# Table of minimum direct gaps for crystals that contain oxygen

The table lists the minimum direct gaps of 10 crystals that contain oxygen, calculated with PBE0+D3(BJ)-ATM in the unnamed plane-wave code. The calculations start from structures relaxed earlier with r2SCAN. The mean atomic mass comes from the formula, not from the calculations.

| crystal | structure | mean atomic mass (u) | minimum direct gap (eV) |
|---|---|---|---|
| SiO2 | I4/mmm | 20.03 | 7.91 |
| TiSiO4 | P6_3mc | 23.32 | 6.64 |
| SiGeO4 | P6_3mc | 27.45 | 7.07 |
| Mg4HfSiO8 | F-43m | 30.84 | 6.94 |
| ZnAl3GaCdO8 | R3m | 32.60 | 5.38 |
| SnSiO4 | P6_3mc | 35.13 | 5.69 |
| Sc3ZnGaCdO8 | R3m | 36.46 | 5.07 |
| HfSiO4 | P6_3mc | 45.10 | 7.06 |
| ZnGaIn3CdO8 | R3m | 51.43 | 3.53 |
| Ba2NbInO6 | P4/mmm | 57.84 | 3.48 |

No crystal in the table exceeds the minimum direct gap of SiO2 (7.91 eV), and none falls below that of Ba2NbInO6 (3.48 eV). A higher mean atomic mass mostly goes with a smaller minimum direct gap. A counterexample is HfSiO4, whose mean atomic mass of 45.10 u is higher than the 32.60 u of ZnAl3GaCdO8, while its minimum direct gap, 7.06 eV, is larger than the 5.38 eV found for ZnAl3GaCdO8. The 6 crystals that contain silicon have a mean minimum direct gap of 6.88 eV, the others one of 4.37 eV. Such calculations leave open whether each crystal here can actually be made, and a few are known only on paper.